**Table of distance to the site's neighbours and substitution energy for bromine-doped crystals**

For 10 bromine-doped crystals, the distance to the site's neighbours and substitution energy were calculated with MACE-MPA-0, using MACE, and are listed below.

```
crystal       crystal structure                                                                defect  mean distance to neighbours (Å)  substitution energy (eV)
BeTe                zinc blende                                            Br-doped, cell of 54 atoms                           2.6107                       0.5
TiZnCl2O2                     –                                     Br-doped, sheet, cell of 24 atoms                           2.6164                       0.4
ZnS                      P6_3mc                                            Br-doped, cell of 32 atoms                           2.6445                       0.4
Zn6SeS5                    P3m1                                            Br-doped, cell of 48 atoms                           2.6578                       0.4
TaSeS                         –                                     Br-doped, sheet, cell of 36 atoms                           2.7454                       0.1
AlAs                zinc blende                                            Br-doped, cell of 54 atoms                           2.7868                       0.4
In2Cu2SeS3                   C2                                            Br-doped, cell of 32 atoms                           2.8417                       0.4
Cd2SeS                      R3m  Br-doped, +0.5% biaxial strain in the (0001) plane, cell of 28 atoms                           2.9249                       0.1
Mg4Te2SeS                    Pm                                            Br-doped, cell of 32 atoms                           2.9450                       0.3
Ag2HgSnSe2S2                 C2                                            Br-doped, cell of 32 atoms                           3.0002                      -0.5
```

The distance to the site's neighbours is largest for Br-doped Ag2HgSnSe2S2, at 3.0002 Å, and smallest for Br-doped BeTe, at 2.6107 Å. Ordering the crystals by distance to the site's neighbours shows that the substitution energy is generally lower where the distance to the site's neighbours is larger. Compared with Br-doped TaSeS, Br-doped In2Cu2SeS3 has a larger distance to the site's neighbours (2.8417 Å against 2.7454 Å) but a substitution energy that is higher (0.4 eV against 0.1 eV). This pair runs against the tendency.